**Data for crystals that contain magnesium: Debye temperature and elastic constant C13**

This table contains calculated Debye temperature and elastic constant C13 for 7 crystals that contain magnesium. Method: SevenNet-l3i5. Code: SevenNet 0.13.0.

```
crystal,structure,elastic Debye temperature (K),C13 (GPa)
Mg5Zn2O7,R-3m,658.1,81.10
La2MgGeO6,P4/mmm,540.0,101.42
Mg2Ga3InO8,R-3m,526.1,91.25
MgZnF4,P-42_1m,475.0,69.16
Mg6Si2B,P-62m,441.9,44.67
MgZnSiGeP4,I-4,369.6,57.69
MgMn2Te3,P-3m1,181.2,27.24
```

A higher elastic constant C13 mostly goes with a higher Debye temperature in these crystals. An exception is La2MgGeO6: its elastic constant C13 is higher than that of Mg5Zn2O7 (101.42 GPa against 81.10 GPa), yet its Debye temperature is lower (540.0 K against 658.1 K). Of the crystals listed, Mg5Zn2O7 has the highest Debye temperature (658.1 K) and MgMn2Te3 the lowest (181.2 K).